The following data cover 18 point defects in crystals that contain boron. Their maximum shift of a host atom, defect formation energy and outward shift of the neighbours were calculated with PET-OMAD-S, using UPET.

| crystal | crystal structure | defect | max. shift of a host atom (Å) | defect formation energy (eV) | mean outward shift of neighbours (Å) |
|---|---|---|---|---|---|
| NaPt3B | P6/mmm | Na vacancy (14-fold site), cell of 29 atoms | 0.408 | 1.6 | -0.05 |
| InBP2 | R3m | B-on-P antisite (3-fold site), cell of 28 atoms | 0.378 | 2.1 | -0.21 |
| AlBSbP | Pmm2 | Al vacancy, cell of 31 atoms | 0.311 | -0.7 | -0.20 |
| Li4Pd3Pt3B2 | P2_1 | Li-on-Pt antisite (site 1 of 3), cell of 24 atoms | 0.278 | 0.4 | 0.23 |
| AlB4Sb4N | R3m | Al-on-B antisite (site 3 of 4), cell of 30 atoms | 0.256 | 1.0 | 0.24 |
| GaB2As2N | P3m1 | B vacancy (next to 1 N), cell of 53 atoms | 0.202 | 2.6 | 0.20 |
| ScRh3B | Pm-3m | Sc-on-Rh antisite, cell of 40 atoms | 0.162 | 0.6 | 0.12 |
| CoNi2B3 | Amm2 | B vacancy (site 1 of 4), cell of 35 atoms | 0.109 | 0.7 | -0.09 |
| TiW2B6 | R-3m | W vacancy, cell of 35 atoms | 0.095 | -0.3 | -0.06 |
| WB | Cmcm | W vacancy, cell of 27 atoms | 0.075 | 1.5 | -0.06 |
| CaRh2B2 | Fddd | Ca vacancy, cell of 29 atoms | 0.075 | 3.3 | 0.01 |
| Nb4BP2C | P-3m1 | C vacancy, cell of 31 atoms | 0.064 | 1.4 | 0.06 |
| Mo3B2 | P4/mbm | Mo vacancy (12-fold site), cell of 29 atoms | 0.057 | 1.7 | -0.02 |
| AlRe2B2 | Cmmm | Al vacancy, cell of 24 atoms | 0.053 | 1.3 | -0.01 |
| VB2 | P6/mmm | V vacancy, cell of 23 atoms | 0.028 | 0.4 | -0.03 |
| Ti3NbB4 | Pm | Nb-on-Ti antisite (site 2 of 3), −2.4% biaxial strain in the (010) plane, cell of 32 atoms | 0.024 | 0.0 | 0.02 |
| SrHfB2C2 | P-3m1 | Sr vacancy, cell of 23 atoms | 0.021 | -0.8 | 0.00 |
| HfTiB4 | P6/mmm | Ti vacancy, cell of 23 atoms | 0.016 | 5.3 | -0.01 |

In this table the outward shift of the neighbours and the maximum shift of a host atom show no clear relation. The values of outward shift of the neighbours span the interval between the B-on-P antisite in InBP2, with -0.21 Å, and the Al-on-B antisite in AlB4Sb4N, with 0.24 Å.

The defects are neutral, and their energies are for atoms exchanged with the pure elements.